## Data set of Young's modulus and band gap for crystals of space group P2/m

For 13 crystals of space group P2/m, the table reports the Young's modulus and band gap. These are calculated values: the unnamed code was used with r2SCAN throughout.

```
crystal  Young's modulus (GPa)  band gap (eV)
Mg3HgO4                    175            0.7
Mg3ZnO4                    285            3.7
FeRuSe4                    229            0.8
TiSi3O8                    467            1.6
NbMo3                      280            0.0
SrCu2N2                    127            0.0
TaNbMo2                    204            0.0
FeRuS4                     294            1.1
HfVMo2                     155            0.0
SiSn3O8                    286            2.2
ZrHf3O8                    275            4.3
Si3Ge                      160            0.7
Sc5InN6                    361            0.9
```

The Young's modulus and the band gap tend to go together in this table: a higher Young's modulus usually comes with a larger band gap. Compare Sc5InN6 with ZrHf3O8. Although Sc5InN6 has the higher Young's modulus (361 GPa, against 275 GPa for ZrHf3O8), its band gap of 0.9 eV is smaller than the 4.3 eV of ZrHf3O8. TiSi3O8 has the highest Young's modulus in this set, 467 GPa, while SrCu2N2 has the lowest, 127 GPa.